Computed values of densities across crystals that contain silicon

For 8 crystals that contain silicon, the densities were calculated with optB88-vdW using CP2K. The results are collected in the following table. The column for mean atomic mass is computed from the formula of each crystal and is independent of the method used.

```
crystal	structure	density (g/cm³)	mean atomic mass (u)
SiO2	C222_1	2.3	20.0
SrSi2	I4_1/amd	3.5	47.9
SnSiO4	Cc	3.6	35.1
ZnSiN2	P-6m2	4.0	30.4
NbAlSiC	R3m	4.9	40.0
YNbCu2Si4	P4mm	5.4	52.7
TaSi2	P6_422	8.8	79.0
PtSiSnC	R3m	9.2	88.5
```

Of the crystals in the table, PtSiSnC has the highest density at 9.2 g/cm³, and SiO2 the lowest at 2.3 g/cm³. There is a general tendency for the mean atomic mass to be higher in crystals with a higher density.

The tendency does not hold for ZnSiN2 and SrSi2: with 4.0 g/cm³ the density of ZnSiN2 is higher than the 3.5 g/cm³ of SrSi2, while the mean atomic mass of ZnSiN2, 30.4 u, is lower than that of SrSi2, 47.9 u. That SrSi2 is less dense than ZnSiN2 while having heavier atoms is explained by the space these atoms take up. The volume per atom is 22.924 Å³, compared with 12.458 Å³ for ZnSiN2.